### Comparing films that contain gold by surface energy, electron affinity and mean nearest-neighbour distance

Here we look at 9 films that contain gold. For each one, the table gives the surface energy, electron affinity and mean nearest-neighbour distance as calculated with PBE using the unnamed plane-wave code.

```
crystal            crystal structure    film  surface energy (J/m²)  electron affinity (eV)  mean nearest-neighbour distance (Å)
CsAu(110)                  CsCl type   9.3 Å                  0.130                    2.44                               3.7402
RbAu(110)                  CsCl type   8.9 Å                  0.151                    2.80                               3.5931
K2Au2GeSe4(010)                 Fddd  10.5 Å                  0.154                    3.64                               2.6214
AuGe2SbTe5(11-20)               P3m1   6.5 Å                  0.226                    4.37                               2.7286
CoAuSe2C2(010)                    Pc   5.6 Å                  0.068                    4.41                               1.9396
BaAu2PbO4(010)                  C2/m   3.8 Å                  0.289                    4.88                               2.0859
CsAuBr3(100)                  I4/mmm  15.9 Å                  0.082                    5.11                               2.7651
AuPS4(100)                       I-4   9.8 Å                 -0.262                    5.23                               2.1184
Au4N3F3(100)                      C2  13.4 Å                  0.475                    5.75                               2.0042
```

One trend stands out: when the mean nearest-neighbour distance is larger, the electron affinity is in most cases smaller. Looking closely, AuPS4(100) and CoAuSe2C2(010) do not fit the pattern. The mean nearest-neighbour distance is 2.1184 Å for AuPS4(100) and 1.9396 Å for CoAuSe2C2(010), while the electron affinity is 5.23 eV for AuPS4(100) and 4.41 eV for CoAuSe2C2(010), so the electron affinity of AuPS4(100) is larger. A quick scan shows that the electron affinity ranges from 2.44 eV for CsAu(110) up to 5.75 eV for Au4N3F3(100).